Calculated surface energy, minimum direct gap and electron affinity for films with (11-20) faces that contain sulfur

The following table contains calculated values: the surface energy, minimum direct gap and electron affinity of 10 films with (11-20) faces that contain sulfur, obtained with PBEsol in VASP.

<table>
<tr><th>crystal</th><th>crystal structure</th><th>film</th><th>surface energy (J/m²)</th><th>minimum direct gap (eV)</th><th>electron affinity (eV)</th></tr>
<tr><td>B2CS(11-20)</td><td>R3m</td><td>5.8 Å</td><td>1.32</td><td>1.049</td><td>4.200</td></tr>
<tr><td>Mg2Cd2HgS5(11-20)</td><td>R3m</td><td>4.1 Å</td><td>0.39</td><td>2.228</td><td>3.782</td></tr>
<tr><td>SnPb4Te3S2(11-20)</td><td>R-3m</td><td>8.8 Å</td><td>0.29</td><td>0.972</td><td>3.776</td></tr>
<tr><td>AlAgS2(11-20)</td><td>P3m1</td><td>5.2 Å</td><td>0.66</td><td>1.147</td><td>4.635</td></tr>
<tr><td>Cd3Se2S(11-20)</td><td>P-3m1</td><td>3.9 Å</td><td>0.42</td><td>0.912</td><td>4.330</td></tr>
<tr><td>Mg4TeSeS2(11-20)</td><td>P3m1</td><td>10.5 Å</td><td>0.41</td><td>2.267</td><td>3.334</td></tr>
<tr><td>Zn3BeSeS3(11-20)</td><td>P3m1</td><td>7.5 Å</td><td>0.37</td><td>2.710</td><td>3.276</td></tr>
<tr><td>Na3LiS4(11-20)</td><td>P-6m2</td><td>4.3 Å</td><td>0.35</td><td>1.653</td><td>2.232</td></tr>
<tr><td>Ga2CS(11-20)</td><td>R3m</td><td>7.0 Å</td><td>1.10</td><td>1.183</td><td>4.140</td></tr>
<tr><td>ZnIn4P4S(11-20)</td><td>R3m</td><td>8.2 Å</td><td>0.61</td><td>1.288</td><td>3.999</td></tr>
</table>

In general, a higher surface energy goes together with a larger electron affinity. Compare B2CS(11-20) with AlAgS2(11-20). The surface energy is higher for B2CS(11-20) (1.32 J/m², against 0.66 J/m²), while the electron affinity of B2CS(11-20) is smaller (4.200 eV, against 4.635 eV). The highest surface energy is found for B2CS(11-20) and the lowest for SnPb4Te3S2(11-20).